### Results for silicon interstitials: density of states near the Fermi level and maximum shift of a host atom

The table gives density of states near the Fermi level and maximum shift of a host atom of 14 silicon interstitials. These are calculated values, obtained with PBEsol in the unnamed plane-wave code.

| crystal | crystal structure | defect | DOS within 0.4 eV of the Fermi level (states/eV per atom) | max. shift of a host atom (Å) |
|---|---|---|---|---|
| AgIrSi2 | Pmn2_1 | Si interstitial, cell of 33 atoms | 0.3 | 1.3 |
| Pt2SiGe | Pm | Si interstitial, cell of 33 atoms | 0.3 | 1.6 |
| LaPt2Si2 | I4/mmm | Si interstitial, cell of 26 atoms | 0.5 | 0.5 |
| ZrSi | Pnma | Si interstitial, cell of 33 atoms | 0.4 | 0.3 |
| PtSi | Pnma | Si interstitial, cell of 33 atoms | 0.3 | 0.4 |
| Si9GeC4 | Cm | Si interstitial, cell of 43 atoms | 0.1 | 1.3 |
| Zr6Co4Si5Ge | Cm | Si interstitial, cell of 49 atoms | 0.7 | 0.5 |
| Zr2SiC | Pmc2_1 | Si interstitial, cell of 33 atoms | 0.4 | 1.8 |
| CaSi2 | R-3m | Si interstitial, cell of 25 atoms | 0.3 | 1.4 |
| ThPt2Si2 | P4/nmm | Si interstitial, cell of 31 atoms | 0.4 | 0.9 |
| CoNi3Si8 | Cmmm | Si interstitial, cell of 25 atoms | 0.3 | 0.3 |
| CoNiSi4 | C2/m | Si interstitial, cell of 37 atoms | 0.2 | 0.3 |
| SrAg2Si2 | I4/mmm | Si interstitial, cell of 26 atoms | 0.3 | 2.1 |
| LaSi2 | I4_1/amd | Si interstitial, cell of 31 atoms | 0.5 | 0.5 |

Mean maximum shift of a host atom: 0.4 Å for the 3 crystals that contain cobalt, 1.1 Å for the rest. No clear link between the density of states near the Fermi level and the maximum shift of a host atom appears in these results.